# Density of states near the Fermi level, surface energy, mean nearest-neighbour distance and work function of films that contain titanium

The table lists density of states near the Fermi level, surface energy, mean nearest-neighbour distance and work function for 8 films that contain titanium, calculated with r2SCAN in the unnamed code.

| crystal | crystal structure | film | DOS within 0.2 eV of the Fermi level (states/eV per atom) | surface energy (J/m²) | mean nearest-neighbour distance (Å) | work function (eV) |
|---|---|---|---|---|---|---|
| Hf3TiC2N2(110) | P4mm | 6.8 Å | 0.237 | 1.64 | 2.1688 | 2.951 |
| TiTaSi2Ge2(100) | C2 | 8.5 Å | 0.465 | 1.74 | 2.5309 | 4.270 |
| Ti2AlO5(001) | Cmcm | 14.5 Å | 0.526 | 1.63 | 1.8574 | 3.169 |
| TiTa2Si2(100) | P4/mbm | 13.2 Å | 0.556 | 3.00 | 2.5119 | 4.281 |
| TiSi(010) | Pnma | 7.2 Å | 0.597 | 2.01 | 2.4447 | 3.962 |
| Ti4Al5Ag(110) | P4/mmm | 6.0 Å | 1.010 | 1.72 | 2.7700 | 4.155 |
| TiNbMo2(010) | Imm2 | 4.5 Å | 1.306 | 2.55 | 2.5694 | 4.371 |
| TiW(001) | P2_1/m | 5.1 Å | 1.665 | 2.59 | 2.5377 | 3.425 |

At 2.7700 Å, the mean nearest-neighbour distance of Ti4Al5Ag(110) is the largest mean nearest-neighbour distance in the table. At 1.8574 Å, that of Ti2AlO5(001) is the smallest mean nearest-neighbour distance. In most cases a crystal with a higher density of states near the Fermi level also has a larger mean nearest-neighbour distance. The trend does not hold for TiSi(010) and TiTaSi2Ge2(100). TiSi(010) has the higher density of states near the Fermi level, 0.597 states/eV per atom against 0.465 states/eV per atom, but its mean nearest-neighbour distance is smaller, 2.4447 Å against 2.5309 Å.